For each of 6 crystals that contain thallium, the table gives band gap and formation energy. These are PW91 results obtained with SIESTA.

| crystal | structure | band gap (eV) | formation energy (eV/atom) |
|---|---|---|---|
| ScZnTlO4 | R3m | 0.936 | −2.041 |
| ZnAlTlO4 | R3m | 0.788 | −1.826 |
| TlBiTe2 | R-3m | 0.455 | −0.330 |
| ZnGaTlO4 | R3m | 0.230 | −1.433 |
| ZnInTlO4 | R3m | 0.000 | −1.291 |
| AlGaTlSb3 | Imm2 | 0.000 | −0.065 |

Band gap decreases at every step down the group in the series ZnAlTlO4 0.788 eV, ZnGaTlO4 0.230 eV, ZnInTlO4 0.000 eV. Crystals with a larger band gap mostly have a lower formation energy. Against the tendency: band gap 0.455 eV for TlBiTe2 and 0.230 eV for ZnGaTlO4, formation energy −0.330 eV/atom and −1.433 eV/atom. The formation energy of TlBiTe2 is thus higher despite its larger band gap.

Measured band gaps are usually larger than those from PW91.